For 15 crystals that contain hafnium we list here the band gap and effective hole mass, which were obtained from calculations with GLLB-SC, carried out in GPAW. The geometries on which these values rest were obtained earlier by relaxation with r2SCAN. Unlike the other columns, the mean atomic mass requires no calculation of this kind, since it is fixed by the formula alone.

| crystal | mean atomic mass (u) | band gap (eV) | hole mass (mₑ) |
|---|---|---|---|
| HfAl2Ru (F-43m) | 83.38 | 0.56 | 0.495 |
| Na2Hf3Cl8 (R3m) | 66.54 | 1.01 | 2.190 |
| HfSnTe2Se2 (C2) | 118.39 | 1.06 | 0.725 |
| Hf5GeN8 (R-3m) | 76.94 | 1.95 | 0.802 |
| Hf2GeN4 (Imma) | 69.38 | 2.40 | 0.682 |
| HfSiC2 (R3m) | 57.65 | 2.42 | 1.187 |
| HfTiSi2O8 (Pmmm) | 34.21 | 3.52 | 2.416 |
| HfTi3O8 (Cmmm) | 37.51 | 3.96 | 2.348 |
| HfTi3O8 (C2/m) | 37.51 | 3.97 | 2.408 |
| Hf2SnPbO6 (Amm2) | 77.89 | 4.16 | 0.715 |
| HfSn3O8 (Cmmm) | 55.22 | 4.23 | 1.962 |
| ZrHfPb2O6 (R3m) | 78.01 | 5.30 | 0.972 |
| KScHf2O6 (Amm2) | 53.70 | 6.38 | 2.113 |
| Zr3HfO8 (Cmmm) | 48.35 | 6.69 | 3.491 |
| HfSi2GeO8 (P3m1) | 36.27 | 7.39 | 2.645 |

Comparing the mean atomic mass with the effective hole mass, one finds that a higher mean atomic mass goes with a smaller effective hole mass in most of the table. Compare ZrHfPb2O6 and Hf2GeN4. Although the mean atomic mass of ZrHfPb2O6 is higher (78.01 u against 69.38 u), its effective hole mass (0.972 mₑ) is larger than the 0.682 mₑ of Hf2GeN4. Na2Hf3Cl8 and HfSn3O8 form another such case. The mean atomic mass of Na2Hf3Cl8 (66.54 u) is higher than that of HfSn3O8 (55.22 u), and still the effective hole mass of Na2Hf3Cl8 is larger, at 2.190 mₑ compared with 1.962 mₑ. The largest effective hole mass in the table belongs to Zr3HfO8 and the smallest to HfAl2Ru, the two values being 3.491 mₑ and 0.495 mₑ.